The table lists the volume per atom, effective electron mass and effective hole mass of 10 crystals that contain strontium, calculated with LDA in the unnamed plane-wave code.

| crystal | structure | volume per atom (Å³) | electron mass (mₑ) | hole mass (mₑ) |
|---|---|---|---|---|
| SrTiAl2O6 | I-42m | 9.5 | 1.3 | 0.991 |
| SrHfAl2O6 | I-42m | 9.8 | 1.1 | 0.964 |
| SrZrAl2O6 | I-42m | 9.8 | 1.2 | 0.969 |
| SrAl2SnO6 | I-42m | 10.0 | 0.3 | 1.162 |
| SrSc2ZrO6 | R32 | 12.1 | 0.7 | 0.842 |
| SrCaHf4Sn2O12 | I4/mmm | 13.5 | 0.5 | 1.109 |
| SrCaZr4Sn2O12 | I4/mmm | 13.8 | 0.5 | 1.158 |
| BaSrZr2O6 | R3m | 14.0 | 0.6 | 1.264 |
| Sr2TaBiO6 | I4/m | 14.2 | 0.6 | 0.449 |
| SrSeS | Cc | 25.4 | 0.2 | 1.090 |

The effective electron mass tends to fall as the volume per atom rises. Compare BaSrZr2O6 with SrAl2SnO6: the volume per atom is 14.0 Å³ and 10.0 Å³, so BaSrZr2O6 has the larger volume per atom. The effective electron mass of BaSrZr2O6 (0.6 mₑ) is nevertheless larger than that of SrAl2SnO6 (0.3 mₑ). The 4 crystals that contain aluminium have a mean effective electron mass of 1.0 mₑ. The others have a mean of 0.5 mₑ. Calculations of this kind do not show whether all of these crystals can be made. Some of them exist only on paper.